The table lists the ionisation energy, electron affinity and minimum direct gap of 6 sheets that contain selenium, calculated with WC in PySCF. The calculations used crystal structures relaxed with PBE+D3(BJ).

```
crystal                     form  ionisation energy (eV)  electron affinity (eV)  minimum direct gap (eV)
PtSnSe4                 2 layers                   5.263                    4.63                    0.899
TiSe2    turned 180°, Se over Ti                   5.933                    5.72                    0.628
PtSe2       parallel, Se over Pt                   5.126                    4.51                    1.077
HfSe2                   4 layers                   5.614                    5.19                    1.378
WSe2                single layer                   5.065                    3.42                    1.681
MoSe2               single layer                   5.369                    3.80                    1.571
```

Of all crystals in the table, WSe2 has the largest minimum direct gap, at 1.681 eV. TiSe2 has the smallest, at 0.628 eV. The minimum direct gap and the electron affinity tend to change in opposite directions: crystals with a larger minimum direct gap mostly have a smaller electron affinity. This does not hold for HfSe2 and PtSnSe4: HfSe2 has the larger minimum direct gap of the two, 1.378 eV compared with 0.899 eV, while its electron affinity of 5.19 eV is larger than the 4.63 eV of PtSnSe4.